**Computed lattice parameter b and lattice parameter c across crystals of space group Cmc2_1 that contain nitrogen**

This table brings together the lattice parameter b and lattice parameter c of 6 crystals of space group Cmc2_1 that contain nitrogen. The numbers come from calculations with PBE in ABINIT 10.8.3.

| crystal | b (Å) | c (Å) |
|---|---|---|
| Al3P2N | 6.25 | 5.85 |
| Hf2N2O | 6.39 | 5.83 |
| AlIn2N3 | 5.93 | 5.50 |
| Ti2N2O | 6.06 | 5.46 |
| Ge2N2O | 5.83 | 5.17 |
| Si2N2O | 5.55 | 4.90 |

There is a general tendency for a larger lattice parameter b to come with a larger lattice parameter c, with some exceptions. Compare Al3P2N with Hf2N2O: the lattice parameter c is larger for Al3P2N (5.85 Å against 5.83 Å), while the lattice parameter b is smaller (6.25 Å against 6.39 Å). Al3P2N stands out with the largest lattice parameter c in the table (5.85 Å), and Si2N2O has the smallest lattice parameter c (4.90 Å).